The table lists density and volume per atom for 11 crystals of space group P-4m2 that contain sulfur, calculated with PBE in VASP. Mean atomic masses are listed for reference. They follow from the formula alone.

```
crystal,density (g/cm³),mean atomic mass (u),volume per atom (Å³)
Mg2SO,2.377,24.2,16.88
Mg3ZnS4,2.478,33.3,22.33
Be3CdS4,3.265,33.5,17.02
Mg2ZnS3,2.636,35.0,22.07
MgZn2TeS2,3.792,57.8,25.31
AgRuS2,5.447,68.3,20.81
ZnCdSe4S2,4.001,69.7,28.94
Cd3SeS2,4.494,80.1,29.58
Cd2SeS,4.985,84.0,27.97
Cd2S,5.467,85.6,26.01
Hf2SeS3,6.157,88.7,23.92
```

The largest volume per atom in the table belongs to Cd3SeS2, at 29.58 Å³. At the other end is Mg2SO, with 16.88 Å³. Crystals with a higher mean atomic mass mostly have a larger volume per atom as well. The tendency does not hold for Hf2SeS3 and ZnCdSe4S2. The mean atomic mass of Hf2SeS3 is higher, at 88.7 u against 69.7 u, but its volume per atom is smaller: 23.92 Å³ against 28.94 Å³. The same happens for AgRuS2 and Mg3ZnS4. Although AgRuS2 has the higher mean atomic mass of the two (68.3 u for AgRuS2, 33.3 u for Mg3ZnS4), its volume per atom is smaller, with 20.81 Å³ against 22.33 Å³ for Mg3ZnS4. The mean atomic mass hardly differs between Mg3ZnS4 and Be3CdS4, at 33.3 u and 33.5 u, while the volume per atom is 22.33 Å³ for Mg3ZnS4 and 17.02 Å³ for Be3CdS4. The 4 crystals that contain selenium have a mean volume per atom of 27.60 Å³. The others average 21.49 Å³.